# Crystals that contain germanium compared by band gap and effective electron mass

For 9 crystals that contain germanium we calculated the band gap and effective electron mass with PBE, using CP2K. The results are collected in the table below. Before these calculations, all structures had been relaxed with PBEsol.

```json
[
  {"crystal": "NaLiMgGeO4 (C2/m)", "band gap (eV)": 3.1, "electron mass (mₑ)": 0.377},
  {"crystal": "HfIn2GeO7 (Cm)", "band gap (eV)": 2.5, "electron mass (mₑ)": 0.373},
  {"crystal": "SiGeSn2O8 (P3m1)", "band gap (eV)": 1.7, "electron mass (mₑ)": 0.365},
  {"crystal": "GeSiC2 (P3m1)", "band gap (eV)": 2.2, "electron mass (mₑ)": 0.334},
  {"crystal": "Si2GeSnO8 (Pm)", "band gap (eV)": 2.2, "electron mass (mₑ)": 0.315},
  {"crystal": "Mg2Cd2SiGeO8 (Imm2)", "band gap (eV)": 1.8, "electron mass (mₑ)": 0.278},
  {"crystal": "Si4Ge5Sn (Cm)", "band gap (eV)": 0.3, "electron mass (mₑ)": 0.236},
  {"crystal": "Ge3Sn3N8 (P-6)", "band gap (eV)": 0.9, "electron mass (mₑ)": 0.178},
  {"crystal": "Cs2GePbIBr5 (I4mm)", "band gap (eV)": 0.8, "electron mass (mₑ)": 0.156}
]
```

The largest band gap in the table belongs to NaLiMgGeO4, and the smallest band gap belongs to Si4Ge5Sn. The table shows a positive tendency between effective electron mass and band gap. A larger effective electron mass mostly comes with a larger band gap. SiGeSn2O8 and Si2GeSnO8 go against this tendency. The effective electron mass of SiGeSn2O8 (0.365 mₑ) is larger than that of Si2GeSnO8 (0.315 mₑ), yet its band gap (1.7 eV) is smaller than the band gap of Si2GeSnO8 (2.2 eV). The 5 crystals that contain oxygen have a mean band gap of 2.3 eV. The others average 1.1 eV.